I calculated the maximum zone-centre phonon frequency without LO shift, density and lattice parameter a of 11 crystals of the CsCl type with MACE-MPA-0, using MACE, and collect the results in the table below. The mean atomic mass is given for reference and comes from the chemical formula, not from any calculation.

```
crystal,mean atomic mass (u),"max. phonon at Γ, no LO shift (cm⁻¹)",density (g/cm³),a (Å)
BaCd,125,78.4,5.41,4.25
IrSi,110,93.4,13.78,2.98
ScPt,120,147.5,11.14,3.30
NiHg,130,147.8,13.68,3.16
TiMo,72,217.9,7.53,3.17
MgNi,41,252.2,4.86,3.05
CoAg,83,178.2,9.42,3.09
MgNb,59,295.1,5.20,3.34
MgTa,103,286.6,9.20,3.33
MgMo,60,285.8,5.75,3.26
ScAl,36,278.6,3.05,3.39
```

The maximum zone-centre phonon frequency without LO shift ranges from 78.4 cm⁻¹ for BaCd to 295.1 cm⁻¹ for MgNb. I observe a general tendency for the mean atomic mass to be lower in crystals whose maximum zone-centre phonon frequency without LO shift is higher, with some exceptions.

I find a departure from this tendency in MgTa and MgNi. The maximum zone-centre phonon frequency without LO shift is 286.6 cm⁻¹ for MgTa and 252.2 cm⁻¹ for MgNi, so it is higher for MgTa, yet the mean atomic mass of MgTa, 103 u, is higher than the 41 u of MgNi. The crystals MgTa and MgMo have nearly the same maximum zone-centre phonon frequency without LO shift, 286.6 cm⁻¹ and 285.8 cm⁻¹, yet their mean atomic masses differ clearly, 103 u against 60 u.